## Crystals that contain nickel, calculated minimum optical phonon frequency, entropy at 298 K and bulk modulus

The table below gives the minimum optical phonon frequency, entropy at 298 K and bulk modulus of 9 crystals that contain nickel, which I calculated with r2SCAN in VASP. The mean atomic mass needs no calculation. I derived it from the formula of each crystal.

| crystal | structure | min. optical phonon at Γ (cm⁻¹) | entropy at 298 K (J/(K·mol of atoms)) | bulk modulus (GPa) | mean atomic mass (u) |
|---|---|---|---|---|---|
| InNiSn | half-Heusler | 140 | 38.2 | 96.29 | 97.41 |
| NiGe2 | fluorite | 181 | 33.0 | 123.11 | 67.98 |
| AlGaNi2 | Heusler | 166 | 29.3 | 177.44 | 53.52 |
| K2NiCl4 | P4/mmm | 92 | 36.6 | 16.16 | 39.81 |
| Al3Ni5 | Cmmm | 126 | 24.9 | 187.05 | 46.80 |
| InNiBi | half-Heusler | 115 | 44.0 | 82.06 | 127.50 |
| InNiSb | half-Heusler | 140 | 39.4 | 95.41 | 98.42 |
| AlNi | Pmmn | 75 | 25.0 | 170.42 | 42.84 |
| NiIrSi4 | P4/mmm | 133 | 22.9 | 182.14 | 60.54 |

The bulk modulus is highest for Al3Ni5 and lowest for K2NiCl4. As a rule, a higher bulk modulus goes with a lower entropy at 298 K here, with some exceptions. InNiSb and K2NiCl4 go against this: InNiSb has the higher bulk modulus of the two (95.41 GPa against 16.16 GPa), yet its entropy at 298 K is higher (39.4 J/(K·mol of atoms) against 36.6 J/(K·mol of atoms)).